Table of Young's modulus, mean nearest-neighbour distance and Debye temperature for crystals of space group Cmmm

Listed are 10 crystals of space group Cmmm and their Young's modulus, mean nearest-neighbour distance and Debye temperature. The calculations used SevenNet-0 and were carried out in SevenNet 0.13.0. No calculation lies behind the mean atomic mass. It follows directly from the formula.

<table>
<tr><th>crystal</th><th>Young's modulus (GPa)</th><th>mean atomic mass (u)</th><th>mean nearest-neighbour distance (Å)</th><th>elastic Debye temperature (K)</th></tr>
<tr><td>TiSiO4</td><td>344</td><td>23</td><td>1.83</td><td>900.61</td></tr>
<tr><td>Cr2SO9</td><td>208</td><td>23</td><td>1.73</td><td>741.82</td></tr>
<tr><td>La3TiAl2O9</td><td>198</td><td>44</td><td>2.05</td><td>507.38</td></tr>
<tr><td>Fe2Ni2Pt3Rh</td><td>192</td><td>115</td><td>2.62</td><td>317.43</td></tr>
<tr><td>Fe2Ni2PdPt3</td><td>167</td><td>115</td><td>2.63</td><td>296.02</td></tr>
<tr><td>Fe2PdPt</td><td>155</td><td>103</td><td>2.69</td><td>303.84</td></tr>
<tr><td>ZrHfS2O2</td><td>132</td><td>61</td><td>2.26</td><td>375.61</td></tr>
<tr><td>MnFe7Pt8</td><td>129</td><td>125</td><td>2.63</td><td>248.50</td></tr>
<tr><td>MnFe2Ni2Pt3</td><td>112</td><td>109</td><td>2.60</td><td>252.32</td></tr>
<tr><td>Ni3IrSi8</td><td>35</td><td>49</td><td>2.35</td><td>199.91</td></tr>
</table>

The Young's modulus ranges from 35 GPa for Ni3IrSi8 to 344 GPa for TiSiO4. Where the Debye temperature is higher, the Young's modulus is mostly higher too. Compare ZrHfS2O2 with Fe2Ni2PdPt3. With 375.61 K against 296.02 K, ZrHfS2O2 has the higher Debye temperature. Its Young's modulus, however, is lower, at 132 GPa against 167 GPa. The mean Young's modulus is 220 GPa for the 4 crystals that contain oxygen and 132 GPa for all others.